### Crystals that contain nickel and their calculated net spin moment per atom and density of states near the Fermi level

These 10 crystals that contain nickel are listed with their net spin moment per atom and density of states near the Fermi level, which we calculated with r2SCAN in VASP. Structure relaxation was done first, with PBEsol, and the values here build on those structures.

```
crystal,net moment per atom (μB),DOS within 0.2 eV of the Fermi level (states/eV per atom)
Co2NiCu (P-6m2),1.071,0.853
CoNi3Pt4 (P4mm),0.735,1.019
MnNi5 (Cmmm),1.137,0.630
MnNiP (P-62m),0.951,0.608
NiRh (R-3m),0.770,1.010
AlNi2Ru (Heusler),0.540,0.903
MnFe2Ni2Pt3 (Cmmm),1.635,0.617
Al4CoNiRh2 (P4/mmm),0.039,0.406
CoNi7 (Fm-3m),0.866,1.028
Co5Ni2Cu (P3m1),1.256,0.762
```

Plot net spin moment per atom against density of states near the Fermi level for this set and you get a scatter without an obvious trend. Compare MnNiP and MnFe2Ni2Pt3: the density of states near the Fermi level is almost equal (0.608 states/eV per atom against 0.617 states/eV per atom), the net spin moment per atom is not (0.951 μB against 1.635 μB).